## Calculated Fermi velocity and density of states near the Fermi level for crystals of the NiAs type

Here are 14 crystals of the NiAs type with their Fermi velocity and density of states near the Fermi level. The values come from PBE calculations run in CP2K. The structures themselves come from an earlier relaxation with PBEsol, not with the method used here. The mean atomic mass column comes straight from the formula, not from the calculations.

| crystal | mean atomic mass (u) | mean Fermi velocity (×10⁵ m/s) | DOS within 0.2 eV of the Fermi level (states/eV per atom) |
|---|---|---|---|
| HfN | 96.25 | 7.4 | 0.233 |
| TaN | 97.48 | 4.9 | 0.263 |
| PtPb | 201.14 | 8.7 | 0.439 |
| PdSe | 92.70 | 4.8 | 0.460 |
| PdTe | 117.01 | 5.8 | 0.503 |
| CrSb | 86.88 | 5.0 | 0.505 |
| MnSe | 66.95 | 4.3 | 0.590 |
| NiTe | 93.15 | 4.8 | 0.615 |
| NiBi | 133.84 | 6.2 | 0.629 |
| CrSe | 65.48 | 3.6 | 0.645 |
| TiTe | 87.73 | 2.4 | 0.668 |
| CrN | 33.00 | 3.5 | 0.730 |
| CoAg | 83.40 | 3.8 | 0.879 |
| CoPd | 82.68 | 3.4 | 0.995 |

At the top end for Fermi velocity is PtPb with 8.7 ×10⁵ m/s. At the bottom is TiTe with 2.4 ×10⁵ m/s. Going up in mean atomic mass, the Fermi velocity mostly goes up as well: a higher mean atomic mass tends to come with a higher Fermi velocity. TiTe doesn't fit that tendency. Its mean atomic mass is higher than that of MnSe (87.73 u against 66.95 u), yet its Fermi velocity is lower (2.4 ×10⁵ m/s against 4.3 ×10⁵ m/s). The same thing happens with NiTe and CrSb. The mean atomic mass of NiTe is higher than that of CrSb (93.15 u vs. 86.88 u), yet its Fermi velocity is lower (4.8 ×10⁵ m/s vs. 5.0 ×10⁵ m/s). Compare CrSb (mean atomic mass 86.88 u, Fermi velocity 5.0 ×10⁵ m/s) with TiTe (mean atomic mass 87.73 u, Fermi velocity 2.4 ×10⁵ m/s): close in the first, clearly apart in the second.